**Crystals that contain tellurium: formation energy and maximum zone-centre phonon frequency without LO shift**

Here are 8 crystals that contain tellurium with their formation energy and maximum zone-centre phonon frequency without LO shift, all calculated with PBEsol in Quantum ESPRESSO 7.5.

```
crystal	structure	formation energy (eV/atom)	max. phonon at Γ, no LO shift (cm⁻¹)
ScTe	rock salt	-1.1638	210.4
CdHgTeS	R3m	-0.2558	260.1
CdHg3TeS3	P3m1	-0.2401	273.9
MgZn2CdTe4	Cm	-0.4817	275.7
MgZn2Te3	I-4m2	-0.5172	287.2
MgTe	NiAs type	-0.8424	306.4
Hf2TeN2	Immm	-1.5369	658.1
KTeCN	Pbcm	-0.1115	2046.5
```

Here the formation energy and the maximum zone-centre phonon frequency without LO shift seem unrelated, at least in any way the table makes clear. The calculations do not tell us whether every one of these crystals can be made, and some are known only on paper.